Table of transverse speed of sound, Young's modulus and maximum zone-centre phonon frequency without LO shift: crystals that contain gallium

Each row gives the calculated transverse speed of sound, Young's modulus and maximum zone-centre phonon frequency without LO shift of one of 18 crystals that contain gallium (PET-MAD-S 1.6, UPET).

\begin{tabular}{lrrrr}
\hline
crystal & structure & transverse speed of sound (km/s) & Young's modulus (GPa) & max. phonon at Γ, no LO shift (cm⁻¹) \\
\hline
Ga2InHg3C3 & P-62m & 1.9 & 91.4 & 761 \\
Sr2VGaO6 & P4/mmm & 4.4 & 268.6 & 730 \\
Y2GaBP4 & Pm & 3.6 & 128.9 & 696 \\
Al3Ga4P7 & R3m & 3.8 & 120.2 & 473 \\
Ga3In2P5 & Cm & 3.1 & 105.1 & 366 \\
Al2Ga2SbAs3 & Amm2 & 2.8 & 91.3 & 358 \\
GaIn4As2P3 & R3m & 2.5 & 77.7 & 335 \\
Al2GaInSb4 & P-4m2 & 2.2 & 63.4 & 322 \\
AlGa3InSb5 & R3m & 2.2 & 65.1 & 316 \\
AlGaCu2Te4 & I-4 & 2.0 & 61.2 & 296 \\
GaIn6As7 & R3m & 2.2 & 66.8 & 252 \\
Al3Ga3Ag2 & P-4m2 & 1.4 & 35.1 & 250 \\
GaIn2As3 & Imm2 & 2.3 & 76.2 & 241 \\
AlGaAu & half-Heusler & 1.8 & 75.7 & 215 \\
Ga3In2Sb5 & Imm2 & 2.1 & 63.2 & 211 \\
GaInSe2 & R3m & 1.7 & 40.0 & 185 \\
GaInBi2 & P3m1 & 1.6 & 46.1 & 175 \\
GaSb & I-4m2 & 2.1 & 74.7 & 143 \\
\hline
\end{tabular}

The transverse speed of sound mostly rises with the Young's modulus: a higher Young's modulus tends to come with a higher transverse speed of sound. Compare Ga2InHg3C3 and Al2GaInSb4: the Young's modulus is 91.4 GPa against 63.4 GPa, so higher for Ga2InHg3C3, but the transverse speed of sound of Ga2InHg3C3, 1.9 km/s, is lower than the 2.2 km/s of Al2GaInSb4. At the extremes of Young's modulus stand Sr2VGaO6 with 268.6 GPa and Al3Ga3Ag2 with 35.1 GPa.